Maximum zone-centre phonon frequency without LO shift and shear modulus for a set of crystals of three elements

The table below lists the maximum zone-centre phonon frequency without LO shift and shear modulus of 8 crystals of three elements, calculated with GFN1-xTB in tblite 0.8.0.

```
crystal   structure  max. phonon at Γ, no LO shift (cm⁻¹)  shear modulus (GPa)
Al5As2P3         Cm                                 403.0                 34.6
Co3PtSi4         Pm                                 423.9                 67.1
Co3PdSi4         R3                                 380.6                 54.8
HfSi5N8        R-3m                                 758.8                153.5
TaSi5C6          Pm                                 788.1                 99.6
Al5AsP4         I-4                                 397.7                 36.6
In8As5P3         P2                                 336.3                 17.7
Ga2InAs3       Imm2                                 253.1                 24.6
```

The maximum zone-centre phonon frequency without LO shift and the shear modulus tend to rise together: a higher maximum zone-centre phonon frequency without LO shift usually comes with a higher shear modulus. For Al5As2P3 (maximum zone-centre phonon frequency without LO shift 403.0 cm⁻¹, shear modulus 34.6 GPa) and Co3PdSi4 (maximum zone-centre phonon frequency without LO shift 380.6 cm⁻¹, shear modulus 54.8 GPa), the tendency fails: the higher maximum zone-centre phonon frequency without LO shift belongs to Al5As2P3, yet its shear modulus is lower.